Electron affinity and ionisation energy across films that contain phosphorus

Here are the electron affinity and ionisation energy of 12 films that contain phosphorus, as obtained from rev-vdW-DF2 calculations with CP2K. All geometries come from an earlier relaxation with PBE.

| crystal | crystal structure | film | electron affinity (eV) | ionisation energy (eV) |
|---|---|---|---|---|
| SrIn2P2(11-20) | P6_3/mmc | 8.3 Å | 3.50 | 3.844 |
| InBP2(11-20) | R3m | 5.5 Å | 4.32 | 4.400 |
| TaNbAsP(010) | Imm2 | 3.4 Å | 5.03 | 5.052 |
| RuP4(001) | P-1 | 11.7 Å | 4.95 | 5.174 |
| Ga4InAs2P3(11-20) | R3m | 6.0 Å | 4.76 | 5.257 |
| GaP(10-10) | wurtzite | 13.5 Å | 3.97 | 5.295 |
| AlIn2AsP2(010) | Imm2 | 12.4 Å | 4.22 | 5.340 |
| In5As3P2(11-20) | R3m | 4.3 Å | 3.77 | 5.373 |
| AlInAsP(11-20) | P3m1 | 8.2 Å | 4.00 | 5.439 |
| AlBPN(11-20) | P3m1 | 7.9 Å | 3.73 | 5.484 |
| Ga5AsP4(010) | Cm | 3.9 Å | 3.74 | 5.550 |
| Al2InP3(100) | Cmc2_1 | 6.0 Å | 4.55 | 5.890 |

The electron affinity ranges from 3.50 eV for SrIn2P2(11-20) up to 5.03 eV for TaNbAsP(010). In this table the electron affinity and the ionisation energy show no clear relation.